I calculated the bulk modulus, density and volume per atom of 11 crystals that contain titanium with PBEsol in VASP, and the table below lists the results.

```
crystal       structure  bulk modulus (GPa)  density (g/cm³)  volume per atom (Å³)
TiNbPtRu           P4mm                 234           11.916                15.222
Ti4FeRe3          Im-3m                 236           11.786                14.194
Ti4Pt4Sn3Pb       P-43m                 148           10.801                19.667
TiTaCN           P4/mmm                 321           10.382                10.190
TiNb3N4           Pm-3m                 328            7.763                10.230
TiAlRu             I4mm                 175            6.741                14.444
HfTiN2O            I4mm                 170            5.800                15.481
ZrTi3        Cu3Au type                 109            5.420                17.988
TiNbAlC           P-6m2                 169            5.366                13.908
Cs2TiAg2Se4    P4_2/mcm                  26            5.323                29.301
MgTiB4             Pmmm                 205            3.615                 8.835
```

I see the bulk modulus and the volume per atom moving in opposite directions in most cases: a crystal with a higher bulk modulus usually has a smaller volume per atom. Compare TiNbPtRu with TiNbAlC: the first has the higher bulk modulus (234 GPa against 169 GPa) and still the larger volume per atom (15.222 Å³ against 13.908 Å³).

Whether all of these crystals can be made is not something these calculations show. Some of them have only been proposed on paper.